**Calculated surface energy, electron affinity and ionisation energy of films with (010) faces that contain oxygen**

This table covers 15 films with (010) faces that contain oxygen. Their surface energy, electron affinity and ionisation energy were obtained from calculations with PBEsol in GPAW 26.7.0.

\begin{tabular}{lrrrrr}
\hline
crystal & crystal structure & film & surface energy (J/m²) & electron affinity (eV) & ionisation energy (eV) \\
\hline
SiGeO4(010) & Pc & 5.1 Å & 0.667 & 4.04 & 8.280 \\
SiO2(010) & Pna2\_1 & 10.6 Å & 1.995 & 4.22 & 8.031 \\
HfTiO4(010) & Pc & 5.3 Å & 0.699 & 4.19 & 8.011 \\
LuTaO4(010) & P2/c & 5.4 Å & 0.670 & 3.17 & 7.776 \\
HfSiO4(010) & Cmmm & 13.0 Å & 1.300 & 5.69 & 7.254 \\
Ge2N2O(010) & Cc & 10.8 Å & 1.485 & 4.73 & 6.665 \\
In2O3(010) & Pbcn & 8.3 Å & 1.432 & 6.00 & 6.406 \\
NaNO2(010) & Imm2 & 10.8 Å & 0.339 & 4.19 & 6.210 \\
TaNbO5(010) & Cm & 9.6 Å & 0.818 & 4.12 & 6.198 \\
Sr2ZnWO6(010) & P2\_1/c & 11.2 Å & 1.238 & 3.83 & 6.079 \\
PtGeO3(010) & Cc & 11.7 Å & 1.367 & 5.46 & 5.835 \\
YVPb2O6(010) & Amm2 & 6.2 Å & 0.600 & 2.82 & 5.115 \\
AgBiO2(010) & C2/m & 3.5 Å & 0.245 & 3.01 & 4.980 \\
Y3AlO6(010) & Cm & 6.9 Å & 0.827 & 1.77 & 4.862 \\
KTlO(010) & C2/m & 5.4 Å & 0.389 & 2.49 & 3.251 \\
\hline
\end{tabular}

Among the crystals listed, In2O3(010) has the largest electron affinity, at 6.00 eV, and Y3AlO6(010) the smallest electron affinity, at 1.77 eV. In most pairs of crystals, the one whose surface energy is higher also has the larger electron affinity. One departure from the trend concerns Y3AlO6(010) and NaNO2(010). The surface energy is 0.827 J/m² for Y3AlO6(010) and 0.339 J/m² for NaNO2(010), while the electron affinity is 1.77 eV and 4.19 eV respectively, so the electron affinity of Y3AlO6(010) is smaller. Although their surface energy is almost equal (0.818 J/m² for TaNbO5(010), 0.827 J/m² for Y3AlO6(010)), the two crystals differ markedly in electron affinity, with 4.12 eV and 1.77 eV.